The table below lists the shear modulus, bulk modulus and formation energy of 11 crystals of space group Cm, all calculated with MACE-MPA-0 in MACE 0.3.16.

| crystal | shear modulus (GPa) | bulk modulus (GPa) | formation energy (eV/atom) |
|---|---|---|---|
| CuAgGeSe3 | 15.26 | 49 | −0.2278 |
| AlGaIn3Sb5 | 20.23 | 44 | −0.1346 |
| MgZn6CdO8 | 34.70 | 117 | −1.6554 |
| K3TaNb2O9 | 37.24 | 103 | −2.6725 |
| GaB5Sb2As4 | 46.57 | 109 | 0.1992 |
| Al3In2CuO8 | 59.71 | 158 | −2.2746 |
| Ni5Pd3B4 | 61.59 | 186 | −0.1869 |
| Sc2AlN3 | 64.00 | 142 | −1.6003 |
| PtIr7SiGe7 | 70.16 | 172 | −0.4011 |
| Ta7WSi2C6 | 101.18 | 267 | −0.3586 |
| Zr2Hf4C3N3 | 178.07 | 269 | −1.4428 |

If you sort the crystals by bulk modulus, the formation energy jumps around without any clear trend. The 3 crystals that contain oxygen have a mean formation energy of −2.2008 eV/atom, the others one of −0.5191 eV/atom.